The table lists the density of states near the Fermi level, distance to the site's neighbours and change in volume per atom of 11 point defects in crystals that contain aluminium, calculated with PBE in VASP.

```
crystal     crystal structure                                                                defect  DOS within 0.4 eV of the Fermi level (states/eV per atom)  mean distance to neighbours (Å)  change in volume (%)
Ti3NbAl2C2               P3m1                                                                25% Ge                                                       0.51                           2.7636                   5.4
Al13Os4                  C2/m                                                              7.69% Cd                                                       0.27                           2.9386                   2.4
Al2NiCu                P4/mmm                                                                25% Pt                                                       0.28                           2.6257                   1.6
Al2CuIr                  Pmmm                         25% Si, −3% biaxial strain in the (100) plane                                                       0.36                           2.7744                   1.4
Al3CoNiRu                P3m1                                                                25% Pd                                                       0.49                           2.5721                   0.8
Al3Cu2                  P-3m1  Hg-doped, +1.6% biaxial strain in the (0001) plane, cell of 45 atoms                                                       0.29                           2.8375                   0.4
TiAl4W                  I-4m2                                            Nb-doped, cell of 24 atoms                                                       0.57                           2.8467                   0.4
Al8Cu3Ir                 C222                                                              3.12% Zn                                                       0.39                           2.9628                   0.0
Al3CuAg2                 P3m1                                            Zn-doped, cell of 24 atoms                                                       0.31                           2.8473                  -0.2
LaAl2Ru2B              P4/mmm                                            Co-doped, cell of 24 atoms                                                       0.44                           2.0457                  -1.1
Hf5Al2C3                 R-3m                                                                20% Ta                                                       0.31                           2.2800                  -2.7
```

No consistent trend connects the distance to the site's neighbours with the change in volume per atom here. Ti3NbAl2C2 with 25% Ge (distance to the site's neighbours 2.7636 Å, change in volume per atom 5.4 %) and Al2CuIr with 25% Si (distance to the site's neighbours 2.7744 Å, change in volume per atom 1.4 %) match in distance to the site's neighbours but not in change in volume per atom. At the extremes of distance to the site's neighbours lie Al8Cu3Ir with 3.12% Zn, with 2.9628 Å, and Co-doped LaAl2Ru2B, with 2.0457 Å.